**Calculated density, longitudinal speed of sound and Young's modulus for crystals that contain sulfur**

The table lists density, longitudinal speed of sound and Young's modulus for 15 crystals that contain sulfur. We compute every value with PBEsol+D3, running SIESTA.

```
crystal          structure  density (g/cm³)  longitudinal speed of sound (km/s)  Young's modulus (GPa)
Ca6Si2SO              C2/m            2.463                                 5.9                   62.9
CdZnS2                P3m1            4.627                                 4.8                   63.6
ZnS            zinc blende            4.227                                 6.0                  103.4
Li2S                  Pnma            1.862                                 6.9                   76.3
Li2S              P6_3/mmc            1.685                                 6.6                   61.9
In2HgS4                I-4            5.471                                 3.4                   44.9
Zn4S3O               P-43m            4.558                                 5.7                   92.2
Zn4SO3               P-43m            5.348                                 6.0                  108.4
CdHgSeS               P3m1            6.884                                 3.6                   39.3
Cd4Te3S               Pmm2            5.822                                 3.4                   33.9
AlAgS2               I-42d            4.049                                 5.1                   51.2
SrCaS2              P4/mmm            3.285                                 5.8                   94.7
CdCu2SiSe2S2          Fmm2            5.058                                 4.8                   65.9
Li2S          antifluorite            1.714                                 7.4                   85.0
Al2AgAuS4              I-4            4.988                                 4.6                   40.3
```

The 3 crystals that contain lithium have a mean longitudinal speed of sound of 7.0 km/s, and the others have one of 4.9 km/s. If we compare any two crystals, the one with the higher density most often has the lower longitudinal speed of sound. One exception shows up with Zn4SO3 and AlAgS2: Zn4SO3 has the higher density (5.348 g/cm³ against 4.049 g/cm³), and still its longitudinal speed of sound is higher, 6.0 km/s against 5.1 km/s.